### Calculated formation energy and volume per atom of crystals that contain tantalum

Here are the calculated formation energy and volume per atom of 12 crystals that contain tantalum. Method: AM05, run in SIESTA. Mean atomic masses come from the formulas, not from the calculations.

```
crystal             formation energy (eV/atom)  mean atomic mass (u)  volume per atom (Å³)
Ta3WSi2 (C2)                            -0.529                130.48                15.405
HfTaSi (Pnma)                           -0.773                129.17                17.175
TaInSeS (Pmm2)                          -0.819                101.70                22.025
Ta4Co7Cu (C2/m)                         -0.231                 99.99                12.277
TiTaSiGe (Pmm2)                         -0.407                 82.38                15.597
TaNbC2 (P4/mmm)                         -0.672                 74.47                10.948
TaNb2SbC2S2 (Pmm2)                      -0.370                 72.08                15.000
Ba2LaTaO6 (Fm-3m)                       -3.155                 69.05                16.347
TaAgO3 (R-3c)                           -2.042                 67.36                12.039
Zr2TaNbN4 (P2_1/m)                      -1.724                 64.04                11.089
ZrTi2Ta2N5 (Immm)                       -1.715                 61.89                10.335
TiTa2NbO8 (C2/m)                        -2.827                 52.56                11.399
```

TaInSeS has the largest volume per atom, at 22.025 Å³. ZrTi2Ta2N5 has the smallest volume per atom, at 10.335 Å³. In most cases, the crystal with the larger volume per atom also has the higher mean atomic mass. Compare Ba2LaTaO6 and Ta4Co7Cu. Ba2LaTaO6 has a larger volume per atom (16.347 Å³, against 12.277 Å³ for Ta4Co7Cu), but a lower mean atomic mass (69.05 u, against 99.99 u).